## Computed densities of states near the Fermi level across crystals that contain silicon

The following values of densities of states near the Fermi level were calculated for 13 crystals that contain silicon with BLYP, using SIESTA 5.4.2. Structural relaxation preceded these calculations and was carried out with r2SCAN. No calculation is involved in the mean atomic mass, which is determined by the formula.

| crystal | structure | DOS within 0.2 eV of the Fermi level (states/eV per atom) | mean atomic mass (u) |
|---|---|---|---|
| TiWSi2 | Pmc2_1 | 0.7 | 71.97 |
| TiTaSi2 | R-3m | 0.6 | 71.25 |
| ZrTi2NbSi4 | Pmm2 | 0.6 | 49.03 |
| ZrHfTi2Si4 | Pmmm | 0.5 | 59.72 |
| Ni2PtSi3Ge3 | Amm2 | 0.4 | 68.29 |
| Ta2NbSi6 | C222 | 0.3 | 69.26 |
| Sc2AlSi2 | P4/mbm | 0.3 | 34.61 |
| NiSi | P2_13 | 0.3 | 43.39 |
| NiAgPt2Si4 | Pm | 0.3 | 83.63 |
| BaSi | Cmcm | 0.3 | 82.71 |
| Pd2SiGe | Pmc2_1 | 0.2 | 78.39 |
| W2Si3Ge | Amm2 | 0.1 | 87.43 |
| Si6GeC | R3m | 0.0 | 31.64 |

- Within this set, the density of states near the Fermi level does not follow the mean atomic mass in any clear way.
- The density of states near the Fermi level ranges from 0.0 states/eV per atom for Si6GeC to 0.7 states/eV per atom for TiWSi2.
- The 4 crystals that contain titanium have a mean density of states near the Fermi level of 0.6 states/eV per atom, the others one of 0.2 states/eV per atom.